# Densities of crystals of three elements

We calculated the densities of 11 crystals of three elements with PBEsol. The calculations were run in VASP 6.6.1. The results are in the table. The column with the mean atomic mass needs no calculation. The formula is enough to find it.

```
crystal,structure,mean atomic mass (u),density (g/cm³)
Y3VO6,P-62m,41,4.134
K3NaCl4,Pm-3m,35,2.039
Al12CuRu,Amm2,35,3.705
HfTi2N3,I4/mmm,53,8.649
VCo2Si,Heusler,49,7.441
ZnAl5O8,F-43m,23,4.041
Fe8Ni3Pt,P-3m1,68,9.764
Ga2Cd4O7,P6_3/mmc,54,6.536
Ba2PbSb2,Cmc2_1,145,6.298
LaPd2As2,I4/mmm,100,8.759
Sn2PN3,P2_1,52,6.315
```

There is a trend in the table. Crystals with a higher mean atomic mass tend to have a higher density. Ba2PbSb2 does not fit the trend when compared with HfTi2N3. It has the higher mean atomic mass of the two (145 u and 53 u). However, its density is lower (6.298 g/cm³ and 8.649 g/cm³). The volume per atom is 38.3 Å³ for Ba2PbSb2. For HfTi2N3 it is 10.1 Å³. This larger volume makes Ba2PbSb2 less dense, although its atoms are heavier. Fe8Ni3Pt has the highest density in the table, at 9.764 g/cm³. K3NaCl4 has the lowest density, at 2.039 g/cm³.